**Worked example: substitution energy and distance to the site's neighbours of point defects in crystals that contain sulfur**

This exercise uses 8 point defects in crystals that contain sulfur. Their substitution energy and distance to the site's neighbours come from calculations with HSE06+D3(BJ) in the unnamed plane-wave code.

```
crystal	crystal structure	defect	substitution energy (eV)	mean distance to neighbours (Å)
Zn2In2S5	R3m	Cd-doped, cell of 36 atoms	0.431	2.49
Hf2TaSnS8	P3m1	Ti-doped, cell of 48 atoms	0.952	2.43
GeS2	P4_2/nmc	Br-doped, cell of 24 atoms	1.434	2.53
NbS3	P-1	W-doped, cell of 32 atoms	2.621	2.49
TiS2	CdI2 type	Sb-doped, cell of 27 atoms	2.707	2.79
SnS2	P6_3mc	Cd-doped, cell of 54 atoms	2.767	2.59
Hf2PtS6	P-3m1	As-doped, cell of 36 atoms	3.269	2.64
HfS3	P2_1/m	Ge-doped, cell of 32 atoms	4.870	2.78
```

- Sb-doped TiS2 has the largest distance to the site's neighbours in the table, 2.79 Å. The smallest distance to the site's neighbours belongs to Ti-doped Hf2TaSnS8, with 2.43 Å.
- The distance to the site's neighbours and the substitution energy mostly rise together. A crystal with a larger distance to the site's neighbours usually has a higher substitution energy.
- The trend has exceptions. One is Sb-doped TiS2. Its distance to the site's neighbours is 2.79 Å, above the 2.64 Å of As-doped Hf2PtS6. But its substitution energy, 2.707 eV, is lower than the 3.269 eV of As-doped Hf2PtS6.
- Sb-doped TiS2 and Ge-doped HfS3 have nearly the same distance to the site's neighbours, 2.79 Å and 2.78 Å. Their substitution energy differs clearly: 2.707 eV against 4.870 eV.